The following table reports calculated distance to the site's neighbours, maximum gap near the Fermi level and maximum atomic spin moment for 13 point defects in crystals that contain aluminium, obtained with PBE in the unnamed plane-wave code.

| crystal | crystal structure | defect | mean distance to neighbours (Å) | max. gap near the Fermi level (eV) | max. spin moment of an atom (μB) |
|---|---|---|---|---|---|
| Al2P3H3O9 | P6_3/m | F-doped, cell of 34 atoms | 1.7158 | 2.8 | 0.11 |
| ScAlIn2N4 | P-42m | 6.25% Cd | 2.2466 | 1.1 | 0.11 |
| Al5HO8 | P6_3mc | Si-doped, cell of 28 atoms | 2.0312 | 3.1 | 0.15 |
| Al2GaInO6 | Cm | Hg-doped, cell of 30 atoms | 2.3106 | 1.6 | 0.19 |
| AlGa2InO6 | Cm | Zn-doped, cell of 30 atoms | 1.9330 | 2.1 | 0.19 |
| Al2InN3 | Cmc2_1 | C-doped, cell of 36 atoms | 1.9819 | 1.5 | 0.32 |
| AlN | wurtzite | C-doped, cell of 48 atoms | 1.9696 | 3.3 | 0.33 |
| InAlN2 | Cm | C-doped, cell of 36 atoms | 2.0459 | 0.4 | 0.35 |
| LuScAl2O6 | P-3m1 | N-doped, cell of 30 atoms | 1.8814 | 3.3 | 0.42 |
| AlGaO3 | R32 | 4.17% N | 1.9990 | 2.4 | 0.54 |
| Al2O3 | R-3c | N-doped, cell of 40 atoms | 1.9689 | 4.2 | 0.55 |
| Al2AsP | P-4m2 | Ti-doped, cell of 32 atoms | 2.4469 | 0.9 | 0.68 |
| MnAl2O4 | spinel | Fe-doped, cell of 56 atoms | 1.9954 | 1.4 | 3.87 |

A larger maximum gap near the Fermi level is, for most of the crystals, accompanied by a smaller distance to the site's neighbours. Comparing Si-doped Al5HO8 and Zn-doped AlGa2InO6 shows a deviation from this behaviour, since Si-doped Al5HO8 combines a larger maximum gap near the Fermi level (3.1 eV against 2.1 eV) with a distance to the site's neighbours that is larger (2.0312 Å against 1.9330 Å).